Data on crystals of four elements: elastic constant C44, minimum optical phonon frequency, Young's modulus and volume per atom

Listed here are 14 crystals of four elements with their elastic constant C44, minimum optical phonon frequency, Young's modulus and volume per atom, all calculated with MACE-MPA-0 using MACE 0.3.16.

| crystal | C44 (GPa) | min. optical phonon at Γ (cm⁻¹) | Young's modulus (GPa) | volume per atom (Å³) |
|---|---|---|---|---|
| MnFeCo3Ni3 (P4mm) | 123 | 136.8 | 216 | 11.28 |
| FeRe2SnC (P4/mmm) | 75 | 17.7 | 242 | 12.97 |
| Co3Mo3SiGe2 (P-6) | 114 | 73.1 | 202 | 12.97 |
| Ba2AlSbO6 (Fm-3m) | 126 | 134.0 | 205 | 13.16 |
| KLuSn2O6 (P4/mmm) | 70 | −143.1 | 210 | 13.30 |
| HfTa6SiC4 (P-6m2) | 60 | 33.8 | 225 | 13.49 |
| La2Ti2SO5 (P4/mmm) | 10 | −116.0 | 104 | 13.95 |
| RbLaHf2O6 (P4/mmm) | 84 | −75.5 | 238 | 14.17 |
| Nb4ZnPbC2 (P-6m2) | 51 | 47.6 | 154 | 15.76 |
| Ba2CeSnO6 (P4/mmm) | 54 | −58.2 | 155 | 16.24 |
| Hf4CoIr3Sb4 (P-43m) | 65 | 81.6 | 184 | 20.51 |
| Zr4CoIr3Sb4 (P-43m) | 62 | 100.5 | 178 | 20.59 |
| Mg3BiAs2P (P-6m2) | 5 | 36.0 | 28 | 29.84 |
| MgZnGe2Sb4 (I-4) | 15 | 36.0 | 32 | 30.82 |

Crystals with a higher Young's modulus tend to have a higher elastic constant C44 as well. The tendency does not hold for FeRe2SnC and Ba2AlSbO6. Here the crystal with the higher Young's modulus, FeRe2SnC (242 GPa against 205 GPa), has the lower elastic constant C44 (75 GPa against 126 GPa). The comparison of HfTa6SiC4 with Co3Mo3SiGe2 gives a further exception. The Young's modulus is 225 GPa for HfTa6SiC4 and 202 GPa for Co3Mo3SiGe2, so HfTa6SiC4 has the higher Young's modulus, yet its elastic constant C44 of 60 GPa is lower than the value of 114 GPa for Co3Mo3SiGe2. For the 4 crystals that contain cobalt, the elastic constant C44 averages 91 GPa. The remaining entries average 55 GPa. A negative entry in the phonon table stands for an imaginary frequency and shows that the structure is not stable in this form.